## Computed volume per atom and density for a set of crystals of space group P3m1 that contain nitrogen

Listed in the table are the volume per atom and density of 12 crystals of space group P3m1 that contain nitrogen, computed with PBEsol using the VASP 6.6.1 code. Unlike the other columns, the mean atomic mass needs no calculation of this kind, since it is fixed by the formula.

```
crystal      volume per atom (Å³)  mean atomic mass (u)  density (g/cm³)
Ga4In2Sb5N                  27.59                  94.3            5.675
Al2Ga4As3N3                 16.39                  50.0            5.063
TaNb3N4                     12.84                  64.5            8.335
InB3AsN3                    12.01                  33.0            4.566
ScGa5N6                     11.83                  39.8            5.585
LaSc2Ga3N6                  11.25                  43.5            6.421
Al2WMoN4                    11.05                  48.7            7.323
HfTa2NbN4                   10.64                  86.2           13.449
TaWCN                       10.54                  97.7           15.395
YAl3B2N6                    10.43                  23.0            3.657
HfTiNbN3                    10.40                  60.2            9.613
Al2InB3N6                    8.85                  23.8            4.460
```

Crystals with a higher density tend to have a higher mean atomic mass as well, although the trend is not strict. HfTiNbN3 and Ga4In2Sb5N are an example that does not fit. Although the density of HfTiNbN3 is higher (9.613 g/cm³, versus 5.675 g/cm³ for Ga4In2Sb5N), its mean atomic mass is lower (60.2 u, versus 94.3 u). Even with heavier atoms, Ga4In2Sb5N ends up less dense than HfTiNbN3. Its volume per atom is 27.59 Å³, compared with 10.40 Å³ for HfTiNbN3. As density is the ratio of mean atomic mass to volume per atom, the larger volume of Ga4In2Sb5N explains the result. Although the density is almost equal for Ga4In2Sb5N (5.675 g/cm³) and ScGa5N6 (5.585 g/cm³), their mean atomic mass differs clearly, 94.3 u against 39.8 u. It helps to split the table in two. Of the crystals, 3 contain tantalum, and their mean density is 12.393 g/cm³, whereas the other crystals have a mean of 5.818 g/cm³.